Below are 6 antimony-doped crystals. For each one the table gives the maximum atomic spin moment and gap between filled and empty levels, as calculated with PBEsol in VASP 6.6.1.

| crystal | crystal structure | defect | max. spin moment of an atom (μB) | gap between filled and empty levels (eV) |
|---|---|---|---|---|
| BeO | P4_2/mnm | Sb-doped, cell of 64 atoms | 0.30 | 0.71 |
| MgSe | wurtzite | Sb-doped, cell of 48 atoms | 0.28 | 0.41 |
| Al2TeSe | – | Sb-doped, sheet, cell of 36 atoms | 0.19 | 0.19 |
| SnS2 | I-42d | Sb-doped, cell of 30 atoms | 0.12 | 0.16 |
| Mg2TeSe | Pmn2_1 | Sb-doped, cell of 32 atoms | 0.23 | 0.09 |
| Li2CoCl4 | Cmmm | Sb-doped, cell of 28 atoms | 2.34 | 0.02 |

For these crystals, gap between filled and empty levels and maximum atomic spin moment do not follow each other in any clear way.